Values of Debye temperature and elastic constant C44 for 16 crystals of space group P3m1 are given below. They were computed with UPET using PET-OMAD-S. The data say nothing about whether the crystals can be prepared. Some of them are purely hypothetical.

```
crystal      elastic Debye temperature (K)  C44 (GPa)
Hg2TeS                                 111          5
Ti3AlN4                                647         76
PdPtSnSb                               229         49
Cd2HgTeS2                              165         11
Cd8TeSe3S4                             187         13
Zn4Te2SeS                              250         21
ScGaN2                                 509         55
CaAl2GaAs                              305         24
MgSiAs2                                255         22
Al2GaIn3As6                            272         25
AlIn2P3                                330         29
V3Al2WC2                               585        136
TiTaNb2C2                              398         46
BaSrAlGa3                              261         23
AlIn5Sb4P2                             211         19
Cd6Te2SeS3                             183         13
```

Crystals with a higher elastic constant C44 tend to have a higher Debye temperature. The tendency does not hold for PdPtSnSb compared with CaAl2GaAs. Although PdPtSnSb has the higher elastic constant C44 (49 GPa, against 24 GPa for CaAl2GaAs), its Debye temperature of 229 K is lower than the 305 K of CaAl2GaAs. For the 5 entries that contain sulfur, the mean elastic constant C44 is 13 GPa. It is 46 GPa for all other entries.